# Mean nearest-neighbour distance and surface energy of films that contain antimony from calculation

The following table gives the mean nearest-neighbour distance and surface energy for 9 films that contain antimony. These values come from PET-MAD-S 1.6 calculations carried out in UPET.

| crystal | crystal structure | film | mean nearest-neighbour distance (Å) | surface energy (J/m²) |
|---|---|---|---|---|
| NaSbO3(10-11) | R-3 | 13.5 Å | 2.0257 | 1.175 |
| Ga5SbAs4(010) | Cm | 6.2 Å | 2.4594 | 0.675 |
| Ga3SbAs2(100) | Imm2 | 6.2 Å | 2.4763 | 0.647 |
| Al2GaSb2As(100) | Imm2 | 10.7 Å | 2.5198 | 0.636 |
| Ga5Sb4As(100) | I-4m2 | 8.7 Å | 2.5839 | 0.570 |
| AlGa2Sb3(100) | Imm2 | 6.5 Å | 2.6429 | 0.621 |
| KSbSe2(001) | P2/c | 12.5 Å | 2.7360 | 0.153 |
| GeSb2Te4(10-11) | R-3m | 11.2 Å | 2.8544 | 0.227 |
| BiSb(001) | P2/m | 6.4 Å | 2.9059 | 0.156 |

Values of the mean nearest-neighbour distance lie between 2.0257 Å, for NaSbO3(10-11), and 2.9059 Å, for BiSb(001). The mean nearest-neighbour distance mostly decreases as the surface energy increases. AlGa2Sb3(100) departs from this trend. Its surface energy is higher than that of Ga5Sb4As(100) (0.621 J/m² against 0.570 J/m²), yet its mean nearest-neighbour distance is larger (2.6429 Å against 2.5839 Å).